Crystals that contain indium and their band gap, effective hole mass and effective electron mass

The table lists the band gap, effective hole mass and effective electron mass of 12 crystals that contain indium, calculated with PBEsol in Quantum ESPRESSO 7.5. The mean atomic mass follows from the formula alone and does not come from the calculations. Band gaps calculated with PBEsol are usually smaller than measured ones.

```
crystal        structure  band gap (eV)  hole mass (mₑ)  electron mass (mₑ)  mean atomic mass (u)
CrIn2O6            P-31m            0.5           0.820               1.269                 41.96
LaInO3              Pnma            2.9           1.030               0.470                 60.35
Sc6Al4GaInN12        P-1            1.1           0.588               0.422                 30.43
ScInSiSnO7            P1            2.8           2.808               0.409                 38.05
Sc4InN5             Immm            0.5           0.471               0.293                 36.47
ScIn3Cd2O8          R-3m            1.4           1.305               0.217                 53.02
SrIn2Se4            Cccm            1.6           0.624               0.198                 90.45
YInN2               Cmmm            0.8           0.493               0.140                 57.94
Al2GaIn5P8          Fmm2            1.2           0.203               0.110                 59.10
Al3Ga2InAs3P3         P1            1.0           0.202               0.109                 54.41
AlGaIn3N5             Cm            0.4           0.163               0.068                 51.12
AlIn4AsP4           Imm2            0.7           0.137               0.063                 68.51
```

The largest effective electron mass in the table belongs to CrIn2O6, at 1.269 mₑ, and the smallest effective electron mass to AlIn4AsP4, at 0.063 mₑ. In most cases, the crystals with the larger effective hole mass also have the larger effective electron mass. A departure from this pattern appears for ScInSiSnO7 and CrIn2O6. The effective hole mass is larger for ScInSiSnO7 (2.808 mₑ) than for CrIn2O6 (0.820 mₑ), yet the effective electron mass is smaller for ScInSiSnO7 (0.409 mₑ) than for CrIn2O6 (1.269 mₑ).